For 13 point defects in crystals that contain barium we calculated the maximum gap near the Fermi level and defect formation energy with PBEsol, using VASP. The results are collected in the table below.

<table>
<tr><th>crystal</th><th>crystal structure</th><th>defect</th><th>max. gap near the Fermi level (eV)</th><th>defect formation energy (eV)</th></tr>
<tr><td>BaLaAlO4</td><td>I4mm</td><td>O vacancy (site 1 of 3), cell of 34 atoms</td><td>2.7</td><td>6.3</td></tr>
<tr><td>Ba2ZrSnO6</td><td>Fm-3m</td><td>Zr-on-Ba antisite, cell of 40 atoms</td><td>3.3</td><td>4.2</td></tr>
<tr><td>BaSrGa4Te8</td><td>C2</td><td>Te vacancy (site 2 of 4), cell of 27 atoms</td><td>0.4</td><td>1.8</td></tr>
<tr><td>BaLi2Ta2O7</td><td>I4/mmm</td><td>Li vacancy, cell of 23 atoms</td><td>2.2</td><td>5.0</td></tr>
<tr><td>Ba2TiSnO6</td><td>Amm2</td><td>Sn-on-Ti antisite, cell of 40 atoms</td><td>2.3</td><td>4.6</td></tr>
<tr><td>Ba2TaGaO6</td><td>P4/mmm</td><td>O vacancy (next to 1 Ga and 1 Ta), cell of 29 atoms</td><td>0.6</td><td>5.6</td></tr>
<tr><td>BaTiO3</td><td>P4mm</td><td>Ti vacancy, cell of 39 atoms</td><td>2.2</td><td>14.5</td></tr>
<tr><td>BaSrZrTiO6</td><td>F-43m</td><td>O interstitial, cell of 31 atoms</td><td>0.3</td><td>3.4</td></tr>
<tr><td>Ba2CaWO6</td><td>I4/m</td><td>F interstitial, cell of 31 atoms</td><td>1.4</td><td>-0.6</td></tr>
<tr><td>BaSn2PbO6</td><td>Amm2</td><td>Pb-on-Sn antisite, cell of 30 atoms</td><td>1.0</td><td>2.9</td></tr>
<tr><td>Ba2LaTaO6</td><td>C2/m</td><td>La-on-Ba antisite, cell of 30 atoms</td><td>3.7</td><td>0.6</td></tr>
<tr><td>BaZr2PbO6</td><td>Amm2</td><td>O vacancy (3-fold site), cell of 29 atoms</td><td>1.4</td><td>5.1</td></tr>
<tr><td>BaSnO3</td><td>cubic perovskite</td><td>Li interstitial, cell of 36 atoms</td><td>0.9</td><td>0.3</td></tr>
</table>

Values of the maximum gap near the Fermi level range from 0.3 eV for the O interstitial in BaSrZrTiO6 to 3.7 eV for the La-on-Ba antisite in Ba2LaTaO6. For the crystals in the table, the defect formation energy and the maximum gap near the Fermi level appear to be unrelated.

Defect energies refer to neutral defects and to atoms exchanged with the pure elements.